Overview of maximum atomic spin moment and band gap on the k-point mesh for crystals that contain chromium

For 6 crystals that contain chromium, the table lists maximum atomic spin moment and band gap on the k-point mesh. These are calculated values, obtained with PBE+U in VASP. Zero stands for any gap under 0.1 eV.

| crystal | structure | max. spin moment of an atom (μB) | gap on the k-point mesh (eV) |
|---|---|---|---|
| Mn3CrAg2O8 | R-3m | 3.80 | 0.00 |
| NaCr2IO6 | I4/mmm | 3.83 | 0.61 |
| Sr3Nb2CrO9 | P-3m1 | 2.77 | 0.00 |
| Ba3Cr2MoO9 | P6_3/mmc | 2.86 | 2.08 |
| KNaCrF6 | P6_3mc | 2.00 | 1.90 |
| Ba2CrRuO6 | I4/mmm | 2.81 | 0.57 |

With a maximum atomic spin moment of 2.86 μB, Ba3Cr2MoO9 is very close to Ba2CrRuO6 at 2.81 μB. Their band gap on the k-point mesh is another matter, at 2.08 eV and 0.57 eV respectively. The maximum atomic spin moment and the band gap on the k-point mesh seem to vary quite independently of each other in these crystals.